This table collects calculated net spin moment per atom, electron affinity and ionisation energy for 8 films that contain oxygen. The calculations were carried out in VASP with PBE.

\begin{tabular}{lrrrrr}
\hline
crystal & crystal structure & film & net moment per atom (μB) & electron affinity (eV) & ionisation energy (eV) \\
\hline
TiTaO4(110) & I4\_1md & 9.5 Å & 0.2 & 4.316 & 4.4 \\
Ba2CaOsO6(110) & Fm-3m & 6.0 Å & 0.2 & 3.074 & 3.2 \\
Na4IrO4(001) & I4/m & 4.8 Å & 0.3 & 2.818 & 3.6 \\
TiNiO3(0001) & R-3 & 13.8 Å & 0.4 & 6.786 & 6.9 \\
MgCoO2(100) & Pmn2\_1 & 8.2 Å & 0.8 & 3.767 & 3.8 \\
CrAuO2(11-20) & R-3m & 6.1 Å & 0.8 & 4.046 & 4.4 \\
Ba2MnO3(001) & C2/c & 12.7 Å & 0.8 & 1.622 & 2.2 \\
KGdSeO(11-20) & R3m & 5.8 Å & 1.8 & 2.482 & 4.1 \\
\hline
\end{tabular}

Looking at the ionisation energy, the two ends of the range are TiNiO3(0001) at 6.9 eV and Ba2MnO3(001) at 2.2 eV. Crystals whose ionisation energy is higher mostly turn out to have a larger electron affinity as well. One exception concerns KGdSeO(11-20) and Ba2CaOsO6(110). The ionisation energy is higher for KGdSeO(11-20) (4.1 eV) than for Ba2CaOsO6(110) (3.2 eV), while the electron affinity of KGdSeO(11-20), at 2.482 eV, is smaller than that of Ba2CaOsO6(110), at 3.074 eV.